With SevenNet-l3i5 in SevenNet, the density and mean nearest-neighbour distance were calculated for 7 crystals that contain ruthenium. The results are listed in the table. The column of mean atomic mass comes from the formula, not from the calculations.

```
crystal             density (g/cm³)  mean atomic mass (u)  mean nearest-neighbour distance (Å)
Ni3Ru5 (Im-3m)                 11.1                 85.18                                2.547
Al4CuRu (P4/mmm)                4.5                 45.42                                2.520
BaCaRu2O6 (P4/mmm)              6.2                 47.55                                2.139
CoRuSi2 (P4/mmm)                7.4                 54.04                                2.489
Al3Cu3Ru2 (P-6m2)               6.7                 59.22                                2.463
PtRu2 (Immm)                   15.1                132.41                                2.673
IrRuSiGe (P4mm)                11.7                 98.50                                2.549
```

On the whole, the mean nearest-neighbour distance is larger in crystals whose density is higher. The trend is not without exceptions. Against this tendency, the mean nearest-neighbour distance of Al3Cu3Ru2 (2.463 Å) is smaller than that of Al4CuRu (2.520 Å), although Al3Cu3Ru2 has a higher density (6.7 g/cm³ against 4.5 g/cm³). Of all entries, the mean nearest-neighbour distance of PtRu2 is largest (2.673 Å). That of BaCaRu2O6 is smallest (2.139 Å).